Computed band gap, volume per atom, formation energy and density for crystals of space group I-4

We calculated the band gap, volume per atom, formation energy and density of 10 crystals of space group I-4 using optB88-vdW as implemented in SIESTA. The table below collects the values.

| crystal | band gap (eV) | volume per atom (Å³) | formation energy (eV/atom) | density (g/cm³) |
|---|---|---|---|---|
| Sr2SiGeN4 | 3.27 | 14.1 | −1.20 | 4.89 |
| ZrHfGe2O8 | 3.63 | 10.7 | −2.81 | 7.02 |
| BaSrNbBiO6 | 2.35 | 15.6 | −2.83 | 6.62 |
| Ba2SiGeN4 | 2.42 | 15.6 | −1.10 | 5.75 |
| SiSnPb2Sb4 | 0.00 | 29.9 | 0.16 | 7.28 |
| ScZn2PN4 | 2.38 | 11.7 | −1.09 | 4.68 |
| Mg2SiGeN4 | 3.28 | 11.5 | −1.14 | 3.69 |
| Mg2VGaP4 | 0.00 | 22.7 | −0.38 | 2.68 |
| Cd2SiGeN4 | 1.19 | 12.9 | −0.50 | 6.14 |
| Ca2SiGeN4 | 3.57 | 12.8 | −1.28 | 3.83 |

At one end of the range was SiSnPb2Sb4, with a volume per atom of 29.9 Å³. At the other was ZrHfGe2O8, with 10.7 Å³. Where the band gap was larger, the volume per atom was usually smaller. One exception was Ba2SiGeN4 compared with Cd2SiGeN4. Its band gap was larger, at 2.42 eV versus 1.19 eV, but its volume per atom, at 15.6 Å³, was larger than the 12.9 Å³ of Cd2SiGeN4. Averaged over the 6 crystals that contain germanium, the volume per atom came to 12.9 Å³. For the others it was 20.0 Å³.